## A table of maximum atomic spin moment and defect formation energy for sulfur vacancies in crystals that contain sulfur

The values in the table below are the maximum atomic spin moment and defect formation energy of 14 sulfur vacancies in crystals that contain sulfur, calculated with PBE+D3(BJ) using VASP 6.6.1.

| crystal | crystal structure | defect | max. spin moment of an atom (μB) | defect formation energy (eV) |
|---|---|---|---|---|
| VMoS4 | P-6m2 | S vacancy (next to 3 Mo), cell of 23 atoms | 0.717 | 3.3 |
| VS2 | P6_3/mmc | S vacancy, cell of 23 atoms | 0.731 | 2.0 |
| TiSnSeS3 | P3m1 | S vacancy (site 3 of 3), cell of 23 atoms | 0.493 | 2.5 |
| WMo3Se2S6 | P3m1 | S vacancy (site 4 of 6), cell of 35 atoms | 0.021 | 3.3 |
| TiMoTeS3 | P3m1 | S vacancy (site 2 of 3), cell of 23 atoms | 0.000 | 1.8 |
| WMoTeS3 | P3m1 | S vacancy (site 5 of 6), cell of 35 atoms | 0.018 | 3.5 |
| V2TeSeS2 | P3m1 | S vacancy (site 3 of 4), cell of 35 atoms | 0.829 | 1.9 |
| VSeS | P-6m2 | S vacancy (site 1 of 2), cell of 35 atoms | 0.765 | 2.1 |
| ZrHfS4 | P-3m1 | S vacancy (site 4 of 4), cell of 35 atoms | 0.007 | 4.1 |
| TaFeS4 | P-6m2 | S vacancy (next to 3 Ta), cell of 23 atoms | 1.465 | 3.1 |
| NbVS4 | P-6m2 | S vacancy (next to 3 V), cell of 23 atoms | 0.001 | 1.9 |
| VMoSe2S2 | P3m1 | S vacancy (next to 3 Mo), cell of 23 atoms | 0.757 | 3.5 |
| W2TeS3 | P3m1 | S vacancy (site 3 of 3), cell of 23 atoms | 0.024 | 3.8 |
| NbVSnS6 | Cm | S vacancy (next to 2 Nb and 1 Sn), cell of 26 atoms | 1.023 | 1.8 |

No crystal in the table has a maximum atomic spin moment above that of the S vacancy in TaFeS4, which is 1.465 μB, or below that of the S vacancy in TiMoTeS3, which is 0.000 μB. In this set of crystals, knowing the maximum atomic spin moment tells you little about the defect formation energy. The mean maximum atomic spin moment is 0.021 μB for the 3 crystals that contain tungsten and 0.617 μB for all the others. The S vacancy in VSeS and the S vacancy in VMoSe2S2 have nearly the same maximum atomic spin moment, 0.765 μB and 0.757 μB, yet their defect formation energies differ clearly, at 2.1 eV and 3.5 eV.

These are neutral defects, and their energies assume the atoms are exchanged with the pure elements.